# Calculated outward shift of the neighbours and maximum shift of a host atom of point defects in crystals that contain antimony

The outward shift of the neighbours and maximum shift of a host atom shown here for 11 point defects in crystals that contain antimony are calculated values. UPET 0.3.1 was used, with PET-OMat-S as the method.

| crystal | crystal structure | defect | mean outward shift of neighbours (Å) | max. shift of a host atom (Å) |
|---|---|---|---|---|
| Li3SbTe4 | P-43m | Sb vacancy, cell of 31 atoms | -0.67 | 2.34 |
| AlSb | zinc blende | Sb vacancy, cell of 31 atoms | -0.30 | 0.30 |
| In4Sb3As | P-43m | As vacancy, cell of 31 atoms | -0.18 | 0.18 |
| GeBiSbTe4 | – | Bi-on-Te antisite (next to 3 Bi), sheet, cell of 28 atoms | -0.11 | 0.12 |
| Al3SbP2 | Cc | Sb vacancy, cell of 35 atoms | -0.10 | 0.69 |
| SrHfNi2Sb2 | R3m | Sr vacancy, cell of 23 atoms | -0.03 | 0.06 |
| Hf2AgSb3 | P-4m2 | Ag-on-Hf antisite, cell of 24 atoms | 0.02 | 0.23 |
| Al3SbAsP | P3m1 | As-on-P antisite, cell of 24 atoms | 0.06 | 0.07 |
| Li3Zn2SbO6 | C2/m | Li vacancy (site 1 of 2), cell of 35 atoms | 0.07 | 0.26 |
| ZnSnSb2 | I-42d | Sn-on-Zn antisite, cell of 32 atoms | 0.20 | 0.20 |
| AlBSbAs | R3m | As vacancy, cell of 27 atoms | 0.30 | 0.45 |

The largest maximum shift of a host atom in the table is found for the Sb vacancy in Li3SbTe4 (2.34 Å), the smallest for the Sr vacancy in SrHfNi2Sb2 (0.06 Å). When the maximum shift of a host atom and the outward shift of the neighbours are compared across the table, no consistent relation is found.